Results for crystals that contain copper: elastic constant C11, shear modulus and density

The elastic constant C11, shear modulus and density reported here for 12 crystals that contain copper are calculated values. They were obtained with MACE 0.3.16, using MACE-MPA-0. The column for the mean atomic mass contains no calculated results, since this quantity is determined by the formula.

```
crystal      structure  mean atomic mass (u)  C11 (GPa)  shear modulus (GPa)  density (g/cm³)
FeCu            P4/mmm                    60     265.88                   54              8.3
YTaCu2Si4         P4mm                    64     184.16                   69              6.7
Ba2LaVCu2O8     P4/mmm                    51     223.13                   55              6.3
Al4CuIr           I422                    61     216.96                   56              6.6
Co3Ni4Cu3         P4mm                    60     312.57                   84              8.9
Cu3AsSe4         P-43m                    73      65.98                   13              5.4
YInCu2O4         P-3m1                    49     155.35                   34              5.4
MgCu3O4           P3m1                    35     168.71                   22              4.9
AlCd2CuSe4         I-4                    79      64.67                   17              5.1
CuIr           WC type                   128     443.68                   92             15.9
Al5Cu             R-3c                    33     113.91                   18              3.5
CoCu2         fluorite                    62      94.54                    4              7.0
```

The elastic constants C11 and shear moduli in the table are broadly correlated: crystals with a higher elastic constant C11 mostly show a higher shear modulus. This trend is not followed by FeCu and YTaCu2Si4. For FeCu, the elastic constant C11 is 265.88 GPa and the shear modulus is 54 GPa, while for YTaCu2Si4 they are 184.16 GPa and 69 GPa. Thus the elastic constant C11 of FeCu is higher, but its shear modulus is lower. Another deviation is observed for CoCu2 and AlCd2CuSe4. The higher elastic constant C11 is obtained for CoCu2 (94.54 GPa, against 64.67 GPa for AlCd2CuSe4), but the shear modulus of CoCu2, 4 GPa, is lower than the value of 17 GPa obtained for AlCd2CuSe4.